We calculated the effective hole mass and band gap for 8 crystals of two elements and collected the results in the table below. The method was LDA, and the program was GPAW. All structures had been relaxed with PBEsol before we ran the calculations described here. The mean atomic mass depended only on the formula, so it was not part of the calculated results.

| crystal | hole mass (mₑ) | mean atomic mass (u) | band gap (eV) |
|---|---|---|---|
| P2Se5 (Fdd2) | 0.85 | 65 | 0.4 |
| Si5Ge (P2/m) | 0.20 | 36 | 0.4 |
| Al2S3 (R3) | 1.36 | 30 | 1.7 |
| MgSe (rock salt) | 0.35 | 52 | 1.7 |
| BeSe (zinc blende) | 0.34 | 44 | 3.6 |
| BeS (zinc blende) | 0.45 | 21 | 3.8 |
| Li2O (antifluorite) | 1.32 | 10 | 4.8 |
| SiO2 (Fddd) | 2.30 | 20 | 5.5 |

Next we compared the band gap with the mean atomic mass. Crystals with a larger band gap mostly had a lower mean atomic mass, though not in every case. The trend breaks for MgSe and Si5Ge. Although the band gap of MgSe is larger (1.7 eV, compared with 0.4 eV for Si5Ge), the mean atomic mass of MgSe is higher (52 u, compared with 36 u).